### Calculated density and volume per atom of crystals of space group P6_3/m

Values of density and volume per atom are given for 11 crystals of space group P6_3/m. They were obtained from PBE calculations run in VASP. Unlike the other columns, the mean atomic mass requires no calculation beyond the formula.

```
crystal	density (g/cm³)	volume per atom (Å³)	mean atomic mass (u)
Al3C2	2.8	12.35	21
Al3Ru2	5.8	16.08	57
Ti3Si2	4.1	16.32	40
Sr3InN3	4.8	20.89	60
Zr3AlN3	6.1	13.30	49
B3C2	2.7	6.87	11
Ge3N4	5.1	12.70	39
CdS3	4.4	19.49	52
Sr3AlN3	4.0	19.59	47
InS3	4.1	21.26	53
AlN	2.9	11.87	20
```

No crystal in the table exceeds Zr3AlN3 in density (6.1 g/cm³), and none falls below B3C2 (2.7 g/cm³). The table shows a broad positive relation between density and mean atomic mass: a higher density usually accompanies a higher mean atomic mass.

A deviation: Ge3N4 has density 5.1 g/cm³ and mean atomic mass 39 u, while InS3 has density 4.1 g/cm³ and mean atomic mass 53 u. Although the density of Ge3N4 is higher, its mean atomic mass is lower. Density is the mean atomic mass divided by the volume per atom. For InS3 the volume per atom is 21.26 Å³, for Ge3N4 it is 12.70 Å³. This difference outweighs the heavier atoms of InS3, so InS3 is the less dense crystal.